Computed values of transverse speed of sound and Grüneisen parameter for crystals of space group P4/mmm

I used UPET 0.3.1 with PET-OMAD-S to calculate the transverse speed of sound and Grüneisen parameter of 11 crystals of space group P4/mmm. The table collects the results.

```
crystal  transverse speed of sound (km/s)  Grüneisen parameter at 300 K
CaPb                                  1.6                         1.033
Mg4SiGe                               3.9                         1.350
HfTiN2                                4.0                         1.491
Sc2SbP                                3.1                         1.507
Ca2SeS                                3.3                         1.535
TiTa3C4                               3.7                         1.666
Al2NiOs                               3.3                         1.777
SrPbF4                                2.0                         2.102
MnFe                                  4.1                         2.224
CoRuSi2                               3.5                         2.612
PdRh                                  2.9                         2.792
```

Of the crystals listed, PdRh has the largest Grüneisen parameter (2.792) and CaPb the smallest Grüneisen parameter (1.033). Sorting the crystals by Grüneisen parameter does not bring their transverse speed of sound into any recognisable order.